**Calculated surface energy and density of states near the Fermi level of films that contain calcium**

The following table presents calculated values of the surface energy and density of states near the Fermi level for 17 films that contain calcium. The calculations were performed in Quantum ESPRESSO with PBE.

```json
[
  {"crystal": "CaGa3Si(100)", "crystal structure": "I4mm", "film": "4.5 Å", "surface energy (J/m²)": 0.602, "DOS within 0.2 eV of the Fermi level (states/eV per atom)": 0.578},
  {"crystal": "Ca2N(11-20)", "crystal structure": "R-3m", "film": "5.4 Å", "surface energy (J/m²)": 0.863, "DOS within 0.2 eV of the Fermi level (states/eV per atom)": 0.625},
  {"crystal": "CaZnCd(010)", "crystal structure": "Ima2", "film": "8.0 Å", "surface energy (J/m²)": 0.783, "DOS within 0.2 eV of the Fermi level (states/eV per atom)": 0.725},
  {"crystal": "Ca2GeSn(010)", "crystal structure": "Amm2", "film": "7.1 Å", "surface energy (J/m²)": 0.828, "DOS within 0.2 eV of the Fermi level (states/eV per atom)": 0.659},
  {"crystal": "Ca2Ag7(001)", "crystal structure": "Cmcm", "film": "7.1 Å", "surface energy (J/m²)": 0.717, "DOS within 0.2 eV of the Fermi level (states/eV per atom)": 0.308},
  {"crystal": "CaAl2Ge2(11-20)", "crystal structure": "P-3m1", "film": "6.3 Å", "surface energy (J/m²)": 0.836, "DOS within 0.2 eV of the Fermi level (states/eV per atom)": 0.273},
  {"crystal": "Ca6MgAu(100)", "crystal structure": "C2/m", "film": "11.8 Å", "surface energy (J/m²)": 0.406, "DOS within 0.2 eV of the Fermi level (states/eV per atom)": 1.032},
  {"crystal": "CaMnSi(100)", "crystal structure": "P4/nmm", "film": "5.9 Å", "surface energy (J/m²)": 1.192, "DOS within 0.2 eV of the Fermi level (states/eV per atom)": 0.707},
  {"crystal": "Ca2ZnPt(010)", "crystal structure": "Amm2", "film": "8.5 Å", "surface energy (J/m²)": 0.692, "DOS within 0.2 eV of the Fermi level (states/eV per atom)": 0.534},
  {"crystal": "CaV2As2(11-20)", "crystal structure": "P-3m1", "film": "7.9 Å", "surface energy (J/m²)": 1.141, "DOS within 0.2 eV of the Fermi level (states/eV per atom)": 0.755},
  {"crystal": "CaAlSi(11-20)", "crystal structure": "P-6m2", "film": "8.4 Å", "surface energy (J/m²)": 1.008, "DOS within 0.2 eV of the Fermi level (states/eV per atom)": 0.535},
  {"crystal": "Ca2WN2(010)", "crystal structure": "C2/m", "film": "7.8 Å", "surface energy (J/m²)": 0.780, "DOS within 0.2 eV of the Fermi level (states/eV per atom)": 0.444},
  {"crystal": "CaN2(100)", "crystal structure": "I4/mmm", "film": "3.6 Å", "surface energy (J/m²)": 0.500, "DOS within 0.2 eV of the Fermi level (states/eV per atom)": 0.470},
  {"crystal": "CaMg(100)", "crystal structure": "Cmmm", "film": "5.9 Å", "surface energy (J/m²)": 0.623, "DOS within 0.2 eV of the Fermi level (states/eV per atom)": 1.069},
  {"crystal": "Ca2MgPdPt(100)", "crystal structure": "Imm2", "film": "6.5 Å", "surface energy (J/m²)": 0.947, "DOS within 0.2 eV of the Fermi level (states/eV per atom)": 0.457},
  {"crystal": "CaMn2Pb2(100)", "crystal structure": "I4/mmm", "film": "6.8 Å", "surface energy (J/m²)": 0.764, "DOS within 0.2 eV of the Fermi level (states/eV per atom)": 1.123},
  {"crystal": "CaAl2Si2(11-20)", "crystal structure": "P-3m1", "film": "6.2 Å", "surface energy (J/m²)": 0.933, "DOS within 0.2 eV of the Fermi level (states/eV per atom)": 0.267}
]
```

Of the crystals in the table, CaMn2Pb2(100) has the highest density of states near the Fermi level (1.123 states/eV per atom) and CaAl2Si2(11-20) the lowest (0.267 states/eV per atom). Within this table, the density of states near the Fermi level and the surface energy show no clear relation to each other. Although the density of states near the Fermi level of Ca2ZnPt(010) (0.534 states/eV per atom) is close to that of CaAlSi(11-20) (0.535 states/eV per atom), the two differ markedly in surface energy, with 0.692 J/m² and 1.008 J/m². The 3 crystals that contain aluminium have a mean density of states near the Fermi level of 0.358 states/eV per atom, against 0.678 states/eV per atom for the remaining crystals.